**Calculated minimum optical phonon frequencies for crystals that contain mercury**

Values of minimum optical phonon frequencies for 11 crystals that contain mercury follow. They were calculated with PBE in the unnamed code. The formula alone gives the mean atomic mass. It is not a calculated result.

| crystal | structure | mean atomic mass (u) | min. optical phonon at Γ (cm⁻¹) |
|---|---|---|---|
| CdHg5Te6 | Pm | 157 | 18.4 |
| Hg5Te2S3 | R3m | 135 | 13.6 |
| Hg2PbSe2S | P-3m1 | 133 | -78.0 |
| HgPbS2 | P-4m2 | 118 | 23.6 |
| Hg3S2Cl2 | I2_13 | 105 | 17.9 |
| NaAlHg2As2 | Ibam | 100 | -80.6 |
| Cd3Hg2Se2S3 | R3m | 99 | 19.0 |
| CdHgS2 | P4/mmm | 94 | 47.9 |
| CaHgGeSe3 | P-6 | 92 | 30.5 |
| Zn2CdHgS4 | P3m1 | 72 | 29.3 |
| Be3HgTe2S2 | R3m | 68 | 32.3 |

- The minimum optical phonon frequency ranges from -80.6 cm⁻¹ for NaAlHg2As2 to 47.9 cm⁻¹ for CdHgS2.
- Where the minimum optical phonon frequency is higher, the mean atomic mass is mostly lower.
- CdHg5Te6 is an exception: its minimum optical phonon frequency is higher than that of NaAlHg2As2 (18.4 cm⁻¹ against -80.6 cm⁻¹), yet its mean atomic mass is higher (157 u against 100 u).
- Likewise, CdHgS2 has a higher minimum optical phonon frequency than Zn2CdHgS4 (47.9 cm⁻¹ against 29.3 cm⁻¹), and its mean atomic mass (94 u) is nonetheless higher than that of Zn2CdHgS4 (72 u).

The table gives imaginary frequencies as negative values. Any such value means that the structure is not stable in this form.